Calculated minimum direct gap and density, crystals that contain phosphorus

The following table holds minimum direct gap and density of 6 crystals that contain phosphorus, as computed with r2SCAN+D3(BJ) in GPAW.

| crystal | structure | minimum direct gap (eV) | density (g/cm³) |
|---|---|---|---|
| Ga3AsP2 | Imm2 | 1.9 | 4.6 |
| AlIn3P4 | Cm | 1.6 | 4.3 |
| CaBe2P2 | P-3m1 | 1.7 | 2.5 |
| P4S5 | P2_1/m | 2.5 | 2.3 |
| AlPS4 | P-42c | 3.3 | 2.2 |
| AlB7P8 | Pmm2 | 0.8 | 2.1 |

For the density, Ga3AsP2 leads the table with 4.6 g/cm³, and AlB7P8 comes last with 2.1 g/cm³. Comparing the minimum direct gap with the density across the table reveals no clear pattern.